For 7 crystals of space group Imma, the minimum direct gaps were calculated with r2SCAN+rVV10 using VASP 6.6.1, and the results are gathered in the following table. Structural relaxation had been performed earlier with r2SCAN, and the resulting crystal structures were used as they were. It should be kept in mind that the mean atomic mass is determined by the formula and is not an outcome of the calculations.

```
crystal   mean atomic mass (u)  minimum direct gap (eV)
HfSi2N4                     42                    1.132
Si2GeN4                     26                    2.448
SiGe2                       58                    0.585
AgBiI4                     137                    1.510
Si2SnN4                     33                    2.282
ZnAlGaO4                    32                    3.898
LaZrNO2                     55                    2.277
```

On the whole, crystals with a larger minimum direct gap tend to have a lower mean atomic mass, although the tendency is not without exceptions. The comparison between AgBiI4 and HfSi2N4 does not fit this picture. The minimum direct gap of AgBiI4 is 1.510 eV, larger than the 1.132 eV of HfSi2N4, but the mean atomic mass of AgBiI4 is higher, at 137 u compared with 42 u. The mean minimum direct gap is 1.612 eV among the 4 crystals that contain silicon and 2.562 eV among those that do not. The largest minimum direct gap in the table is found for ZnAlGaO4, namely 3.898 eV, and the smallest for SiGe2, namely 0.585 eV.